This table holds linear thermal expansion coefficient at 300 K, elastic constant C12, transverse speed of sound and lattice thermal conductivity at 300 K for 14 crystals that contain arsenic. The values come from PBEsol calculations run in VASP 6.6.1.

```
crystal             linear thermal expansion at 300 K (×10⁻⁶/K)  C12 (GPa)  transverse speed of sound (km/s)  lattice thermal conductivity at 300 K (W/(m K))
In2AsP (I-42d)                                             4.29       47.9                              2.37                                            33.78
In4AsP3 (P-4m2)                                            4.66       29.2                              2.49                                            32.62
Ga4SbAs3 (P-43m)                                           6.39       45.2                              2.67                                            23.21
AlGa2InAs4 (P-4m2)                                         5.41       26.4                              2.72                                            16.36
Al3InAs4 (P-43m)                                           4.23       52.0                              2.88                                            23.99
PbAs2O6 (P-31m)                                            6.96      113.2                              2.99                                             7.20
Ga4As3P (P-43m)                                            5.90       51.7                              3.00                                            33.39
GaAlAs2 (I-42d)                                            4.52       52.0                              3.03                                            33.25
GaAl3As4 (I-42m)                                           3.95       53.2                              3.14                                            38.81
AlAs (wurtzite)                                            3.54       50.6                              3.21                                            57.96
Al3As2N (I-4m2)                                            4.78       56.2                              3.48                                            15.79
Al2AsP (P3m1)                                              3.06       55.6                              3.65                                            45.12
AlBAsN (R3m)                                               3.92       72.8                              4.93                                           134.18
BAs (wurtzite)                                             3.89       59.0                              4.98                                           908.88
```

- In most pairs, the crystal with the larger linear thermal expansion coefficient at 300 K has the lower lattice thermal conductivity at 300 K.
- The tendency does not hold for Ga4As3P and Al3InAs4. The linear thermal expansion coefficient at 300 K of Ga4As3P is larger, at 5.90 ×10⁻⁶/K against 4.23 ×10⁻⁶/K, but its lattice thermal conductivity at 300 K is higher: 33.39 W/(m K) against 23.99 W/(m K).
- No crystal here exceeds the lattice thermal conductivity at 300 K of BAs, which is 908.88 W/(m K), and none falls below that of PbAs2O6, which is 7.20 W/(m K).
- For AlBAsN and BAs the linear thermal expansion coefficient at 300 K is almost the same, 3.92 ×10⁻⁶/K and 3.89 ×10⁻⁶/K, but the lattice thermal conductivities at 300 K differ clearly, at 134.18 W/(m K) and 908.88 W/(m K).